### Computed volume per atom and density of selected crystals of four elements

In the table, calculated values of the volume per atom and density are given for 9 crystals of four elements. The calculations were performed with VASP at the r2SCAN-L level. The mean atomic mass is not a result of the calculations but follows directly from the chemical formula.

```
crystal     structure  volume per atom (Å³)  mean atomic mass (u)  density (g/cm³)
AlGaInP3         I4mm                19.332                  50.7              4.4
Ga2CdSiAs4      I-42m                23.623                  72.5              5.1
Ga2CdGeAs4      I-42m                24.295                  78.0              5.3
Ga2CdSnAs4      I-42m                25.726                  83.8              5.4
CdAg2SnSe4      I-42m                28.506                  95.3              5.6
Ga2CdPbAs4      I-42m                26.462                  94.8              6.0
Ba2LaTaO6         R-3                16.190                  69.1              7.1
Ni2Pd2SiGe       P4mm                13.290                  71.8              9.0
WMoSiGe3           Cm                14.836                  87.6              9.8
```

A tendency is observed for the volume per atom to be larger where the mean atomic mass is higher. Not every pair fits. For WMoSiGe3 the mean atomic mass is 87.6 u and the volume per atom is 14.836 Å³. For Ga2CdSiAs4 they are 72.5 u and 23.623 Å³. The volume per atom of WMoSiGe3 is smaller, although its mean atomic mass is higher. For Ni2Pd2SiGe relative to AlGaInP3, too, the tendency is not observed. With 71.8 u against 50.7 u, the mean atomic mass of Ni2Pd2SiGe is higher, whereas its volume per atom of 13.290 Å³ is smaller than the value of 19.332 Å³ found for AlGaInP3. A pair with closely matching mean atomic masses is formed by Ga2CdSiAs4 (72.5 u) and Ni2Pd2SiGe (71.8 u). Their volumes per atom are nevertheless clearly apart, at 23.623 Å³ and 13.290 Å³.